Density, lattice parameter a and formation energy for a set of crystals of space group P3m1 that contain carbon

For 11 crystals of space group P3m1 that contain carbon, the density, lattice parameter a and formation energy were calculated with VASP at the rev-vdW-DF2 level and are given in the table.

| crystal | density (g/cm³) | a (Å) | formation energy (eV/atom) |
|---|---|---|---|
| Si3GeC2 | 3.58 | 3.03 | 0.12 |
| ZrSi7Ge4C4 | 4.28 | 3.05 | 0.12 |
| ZrSi4Ge2C3 | 4.46 | 3.07 | 0.04 |
| TiSi3SnC3 | 4.45 | 3.10 | 0.01 |
| Si3GePb2C4 | 6.80 | 3.20 | 0.33 |
| VPbCO | 7.50 | 3.26 | -0.50 |
| TaPbC2 | 10.15 | 3.45 | 0.86 |
| Ge3Sn2Pb4C3 | 7.74 | 3.63 | 0.81 |
| Hf4Ge3Pb4C5 | 9.03 | 3.77 | 0.63 |
| GePb8C7 | 9.23 | 3.81 | 1.35 |
| GePb4C3 | 8.86 | 3.89 | 1.26 |

- GePb4C3 has the largest lattice parameter a (3.89 Å) and Si3GeC2 the smallest (3.03 Å).
- Crystals with a larger lattice parameter a mostly also have a higher density.
- The trend is broken by GePb4C3 and TaPbC2. With 3.89 Å, GePb4C3 has a larger lattice parameter a than TaPbC2 with 3.45 Å, but the density of GePb4C3 (8.86 g/cm³) is lower than that of TaPbC2 (10.15 g/cm³).
- Averaged over the 5 crystals that contain silicon, the lattice parameter a is 3.09 Å, compared with 3.63 Å for the remaining crystals.